Here we look at 10 crystals that contain vanadium. Their density, minimum optical phonon frequency, elastic constant C12 and elastic constant C11, as listed below, are results of calculations with PET-MAD-S 1.6, performed in UPET.

```
crystal    structure  density (g/cm³)  min. optical phonon at Γ (cm⁻¹)  C12 (GPa)  C11 (GPa)
V6AlSiC4       P-6m2             5.29                            85.03         83     379.57
V6CN2           P312             6.10                           164.74        161     411.99
V2GaC           R-3m             6.42                           133.81         48     280.97
La2VMoN4       P-6m2             8.00                            75.77        100     314.36
V3InCu3Pd       P4mm             8.50                           105.98        111     183.99
V2WCN2          P3m1             9.73                           167.87        162     592.38
HfVN2          P-6m2            10.66                           192.08        162     525.48
Ta5VN6           P-6            12.93                           157.07        218     468.81
VW2CN2          P3m1            12.93                           103.42        181     528.57
V4Au5         I4/mmm            13.90                           -30.38        154     156.32
```

In most cases, a crystal whose elastic constant C12 is higher also has an elastic constant C11 that is higher. The tendency does not hold for every pair. Compare V4Au5 and V6AlSiC4: V4Au5 has the higher elastic constant C12 (154 GPa against 83 GPa), while its elastic constant C11 is lower (156.32 GPa against 379.57 GPa). Of the crystals in the table, V2WCN2 has the highest elastic constant C11, 592.38 GPa, and V4Au5 has the lowest, 156.32 GPa. The table lists phonon frequencies, and by convention an imaginary frequency is written as a negative number. When one appears, we conclude that the structure, in this form, is not stable.